**Crystals of space group Pm, Debye temperature and shear modulus from calculation**

The table lists the Debye temperature and shear modulus of 13 crystals of space group Pm, calculated with PET-OMAD-S in UPET. These calculations do not establish whether all of these crystals can be synthesised. Some are known only as computed structures.

```json
[
  {"crystal": "Si7SnC8", "elastic Debye temperature (K)": 926, "shear modulus (GPa)": 153},
  {"crystal": "Si7C", "elastic Debye temperature (K)": 621, "shear modulus (GPa)": 59},
  {"crystal": "Si3GeSn2N8", "elastic Debye temperature (K)": 536, "shear modulus (GPa)": 67},
  {"crystal": "Nb2SbAsO10", "elastic Debye temperature (K)": 436, "shear modulus (GPa)": 47},
  {"crystal": "Al3InP4", "elastic Debye temperature (K)": 417, "shear modulus (GPa)": 38},
  {"crystal": "NbZn2BiN4", "elastic Debye temperature (K)": 373, "shear modulus (GPa)": 54},
  {"crystal": "Ga4SbAsP2", "elastic Debye temperature (K)": 321, "shear modulus (GPa)": 37},
  {"crystal": "PtIrSiGe", "elastic Debye temperature (K)": 315, "shear modulus (GPa)": 75},
  {"crystal": "BaSr3Br2N2", "elastic Debye temperature (K)": 259, "shear modulus (GPa)": 26},
  {"crystal": "Ge6Te2Se3S", "elastic Debye temperature (K)": 238, "shear modulus (GPa)": 24},
  {"crystal": "Cu2AgAuPd2Sn2", "elastic Debye temperature (K)": 214, "shear modulus (GPa)": 29},
  {"crystal": "Sn6Te2Se3S", "elastic Debye temperature (K)": 210, "shear modulus (GPa)": 23},
  {"crystal": "Pb6Te2Se3S", "elastic Debye temperature (K)": 179, "shear modulus (GPa)": 23}
]
```

A higher Debye temperature is mostly accompanied by a higher shear modulus. Nb2SbAsO10 deviates from this trend: its Debye temperature (436 K) exceeds that of PtIrSiGe (315 K), yet its shear modulus (47 GPa) is lower than that of PtIrSiGe (75 GPa). Mean Debye temperature: 600 K for the 4 crystals that contain silicon, 294 K for the rest.